Defect formation energy and density of states near the Fermi level of point defects in crystals that contain beryllium

The table below lists the defect formation energy and density of states near the Fermi level of 6 point defects in crystals that contain beryllium, calculated with PBEsol in Quantum ESPRESSO.

```
crystal,crystal structure,defect,defect formation energy (eV),DOS within 0.4 eV of the Fermi level (states/eV per atom)
YTaBe2Si2,P-3m1,"Ta vacancy, cell of 23 atoms",3.0,0.320
Be4NiSi,F-43m,"Be-on-Ni antisite, cell of 24 atoms",2.1,0.236
Ta2Be,I4/mcm,"Be vacancy, cell of 23 atoms",2.0,0.790
MnBe2Co,Heusler,"Mn vacancy, cell of 31 atoms",1.4,0.522
CaBe2Ge2,P4/nmm,"Be vacancy (4-fold site), cell of 29 atoms",0.9,0.218
TiBeNi2,P4/mmm,"Be-on-Ni antisite, cell of 32 atoms",0.7,0.686
```

The Be-on-Ni antisite in TiBeNi2 and the Ta vacancy in YTaBe2Si2 mark the lower and upper limits of the defect formation energy, with 0.7 eV and 3.0 eV respectively. No clear relation between defect formation energy and density of states near the Fermi level shows up in this table. Each defect is neutral, and its energy is for atoms exchanged with the pure elements.